# Crystals of space group Imma that contain oxygen: calculated formation energy, density and volume per atom

The formation energy, density and volume per atom of 14 crystals of space group Imma that contain oxygen were calculated with MACE-MPA-0 in MACE, and the results are collected in the following table. The mean atomic mass is simply obtained from the formula of each crystal, not from the calculations.

| crystal | formation energy (eV/atom) | density (g/cm³) | volume per atom (Å³) | mean atomic mass (u) |
|---|---|---|---|---|
| LuZr2AlO7 | -3.1034 | 6.0 | 12.431 | 45.13 |
| MgSi2O4 | -2.3730 | 3.1 | 10.928 | 20.64 |
| MgZnO2 | -2.1386 | 5.1 | 9.919 | 30.42 |
| ZnAlGaO4 | -2.3461 | 5.2 | 10.295 | 32.30 |
| SrZrO3 | -3.4015 | 5.2 | 14.420 | 45.37 |
| SrSnO3 | -2.3800 | 6.1 | 13.739 | 50.87 |
| LuAlO3 | -3.4734 | 8.2 | 10.071 | 49.99 |
| SnSO | -0.9217 | 4.8 | 19.069 | 55.59 |
| RuPbO3 | -1.0926 | 9.3 | 12.766 | 71.25 |
| MgTiPtO4 | -2.0950 | 6.5 | 12.123 | 47.32 |
| SrHfO3 | -3.5551 | 7.5 | 13.941 | 62.82 |
| SrTiO3 | -3.2964 | 5.0 | 12.248 | 36.70 |
| TiSnO3 | -2.3591 | 5.7 | 12.395 | 42.91 |
| PdPbO2 | -0.9335 | 8.9 | 16.137 | 86.40 |

The volume per atom is largest for SnSO, at 19.069 Å³, and smallest for MgZnO2, at 9.919 Å³. If we order the crystals by volume per atom, the mean atomic mass mostly increases along the list, so a larger volume per atom tends to come with a higher mean atomic mass. One exception is SrTiO3 compared with LuAlO3. Its volume per atom of 12.248 Å³ exceeds the 10.071 Å³ of LuAlO3, while its mean atomic mass of 36.70 u is lower than the 49.99 u of LuAlO3. A second exception appears when SrZrO3 is compared with RuPbO3. SrZrO3 has the larger volume per atom (14.420 Å³ against 12.766 Å³), yet its mean atomic mass of 45.37 u is lower than the 71.25 u found for RuPbO3. For the 3 crystals that contain tin, the volume per atom averages 15.068 Å³, whereas the remaining crystals have a mean of 12.298 Å³. Consider SrTiO3 12.248 Å³, SrZrO3 14.420 Å³, SrHfO3 13.941 Å³. Although one element simply moves down its group, the volume per atom follows no steady trend.